## Minimum direct gap and mean nearest-neighbour distance across crystals that contain titanium

I ran PBEsol calculations in GPAW for 9 crystals that contain titanium. The table gives their minimum direct gap and mean nearest-neighbour distance. The mean atomic mass is simply taken from the composition.

| crystal | structure | minimum direct gap (eV) | mean nearest-neighbour distance (Å) | mean atomic mass (u) |
|---|---|---|---|---|
| TiSnPb2O6 | I4mm | 2.6 | 2.073 | 67.7 |
| BaSr2Ti3O9 | P4/mmm | 2.1 | 2.116 | 40.0 |
| TiSiO4 | P-3m1 | 3.3 | 1.695 | 23.3 |
| NaTi2BiO6 | Fm-3m | 1.7 | 2.089 | 42.4 |
| KYTi2O6 | I-42m | 2.1 | 2.056 | 32.0 |
| Ca2TiGeN4 | I-4 | 3.0 | 2.018 | 32.1 |
| Sr2HfTiO6 | P4mm | 2.7 | 2.084 | 49.8 |
| SrTi2SnO6 | Fm-3m | 1.5 | 2.112 | 39.8 |
| TiGeO4 | Pmc2_1 | 3.0 | 1.824 | 30.7 |

Crystals with a larger mean nearest-neighbour distance mostly have a smaller minimum direct gap. It is a tendency, not a strict rule. Sr2HfTiO6 and KYTi2O6 go against this. Sr2HfTiO6 has the larger mean nearest-neighbour distance, 2.084 Å against 2.056 Å. Yet its minimum direct gap is larger, 2.7 eV against 2.1 eV.

The mean nearest-neighbour distance ranges from 1.695 Å for TiSiO4 to 2.116 Å for BaSr2Ti3O9. NaTi2BiO6 and Sr2HfTiO6 have nearly the same mean nearest-neighbour distance, 2.089 Å and 2.084 Å. Their minimum direct gap differs clearly, 1.7 eV against 2.7 eV.